This table covers 7 crystals of two elements. Its columns give the maximum atomic spin moment and Poisson's ratio. The numbers come from rev-vdW-DF2 calculations run in VASP.

\begin{tabular}{lrrr}
\hline
crystal & structure & max. spin moment of an atom (μB) & Poisson's ratio \\
\hline
NiO & P4/nmm & 0.07 & 0.35 \\
TiTe2 & Pa-3 & 0.19 & 0.33 \\
NiCl2 & R-3m & 1.42 & 0.28 \\
CoBr2 & CdI2 type & 2.41 & 0.30 \\
CoCl2 & CdI2 type & 2.48 & 0.32 \\
CoCl2 & R-3m & 2.48 & 0.32 \\
FeBr2 & CdI2 type & 3.45 & 0.27 \\
\hline
\end{tabular}

A pattern appears when we sort by maximum atomic spin moment. As the maximum atomic spin moment becomes larger, the Poisson's ratio mostly becomes lower. Some crystals may break the pattern. Be careful with this trend. For CoCl2 (CdI2 type), the maximum atomic spin moment is 2.48 μB and the Poisson's ratio is 0.32. For NiCl2, the maximum atomic spin moment is 1.42 μB and the Poisson's ratio is 0.28. Here the larger maximum atomic spin moment comes with a Poisson's ratio that is higher. The Poisson's ratio is highest for NiO. Its value is 0.35. The Poisson's ratio is lowest for FeBr2. Its value is 0.27.